## Density and mean nearest-neighbour distance for a set of crystals of space group Amm2

PET-MAD-S 1.6 calculations in UPET give the density and mean nearest-neighbour distance of the 8 crystals of space group Amm2 listed here. The mean atomic mass needs no calculation beyond the formula.

```
crystal     density (g/cm³)  mean atomic mass (u)  mean nearest-neighbour distance (Å)
In2W2BC              11.757                 103.4                                 2.34
AlIn3SbAs3            5.215                  89.7                                 2.58
Ga2W2BC              11.380                  88.3                                 2.23
Al2W2BC              10.840                  74.1                                 2.15
Hf4Ti4CN7             9.766                  63.5                                 2.16
Mg3Cu5                5.675                  48.8                                 2.58
MgZn3O4               4.794                  35.6                                 1.94
Li8GeSnO8             3.454                  20.8                                 1.88
```

As a rule, where the density is higher, the mean atomic mass is higher too. Al2W2BC and AlIn3SbAs3 run against this: Al2W2BC has the higher density (10.840 g/cm³ against 5.215 g/cm³), yet its mean atomic mass is lower (74.1 u against 89.7 u). Volume per atom explains the result: 28.6 Å³ for AlIn3SbAs3 and 11.3 Å³ for Al2W2BC. Since density is mean atomic mass over this volume, AlIn3SbAs3 is less dense despite its heavier atoms.

These results say nothing about whether every crystal listed can be made. Some of them exist only on paper.